### Elastic constant C13, longitudinal speed of sound, band gap and shear modulus of selected crystals that contain magnesium

Using GPAW at the PBEsol level, the elastic constant C13, longitudinal speed of sound, band gap and shear modulus were obtained for 6 crystals that contain magnesium. They are listed below.

| crystal | structure | C13 (GPa) | longitudinal speed of sound (km/s) | band gap (eV) | shear modulus (GPa) |
|---|---|---|---|---|---|
| MgZnAsI | P3m1 | 10.74 | 3.15 | 0.39 | 9 |
| SrMgS2 | P4/mmm | 24.46 | 5.92 | 1.60 | 39 |
| MgPbSe2 | R-3m | 44.25 | 3.88 | 0.61 | 31 |
| MgZn2Se3 | I-4m2 | 49.25 | 4.39 | 1.59 | 22 |
| LaMg2TaO6 | R-3 | 95.40 | 6.62 | 4.29 | 79 |
| MgPd | P4/mmm | 100.46 | 4.74 | 0.00 | 38 |

Crystals with a higher longitudinal speed of sound mostly have a larger band gap as well. Compare MgPd with MgPbSe2: the longitudinal speed of sound is 4.74 km/s and 3.88 km/s respectively, so MgPd has the higher longitudinal speed of sound, yet its band gap is smaller (0.00 eV against 0.61 eV). The band gap ranges from 0.00 eV for MgPd to 4.29 eV for LaMg2TaO6.

As is usual for PBEsol, the band gaps here are likely to be smaller than measured ones.